Films with (110) faces that contain calcium, work function and density of states near the Fermi level from calculation

We report calculated work function and density of states near the Fermi level for 8 films with (110) faces that contain calcium. Calculations used PBEsol in VASP 6.6.1.

| crystal | film | work function (eV) | DOS within 0.2 eV of the Fermi level (states/eV per atom) |
|---|---|---|---|
| Ca2CdHg(110) | 10 Å, Cd at the surface | 3.3 | 0.767 |
| Ca2ZnHg(110) | 10 Å, Zn at the surface | 3.1 | 0.796 |
| CaLa2ScCd4(110) | 11 Å, Sc at the surface | 3.4 | 1.061 |
| Ca5Mg2(110) | 14 Å, Mg at the surface | 3.4 | 1.081 |
| Ca(110) | 14 Å, Ca at the surface | 2.8 | 1.389 |
| Sr2Ca5(110) | 14 Å, Sr at the surface | 2.6 | 1.441 |
| Sr2Ca3(110) | 10 Å, Sr at the surface | 2.6 | 1.441 |
| Ba2Ca5(110) | 14 Å, Ba at the surface | 2.4 | 1.541 |

Crystals with a larger work function tend to have a lower density of states near the Fermi level. Ca5Mg2(110) deviates from this trend: its work function (3.4 eV) exceeds that of Ca2ZnHg(110) (3.1 eV), yet its density of states near the Fermi level (1.081 states/eV per atom) is higher than that of Ca2ZnHg(110) (0.796 states/eV per atom).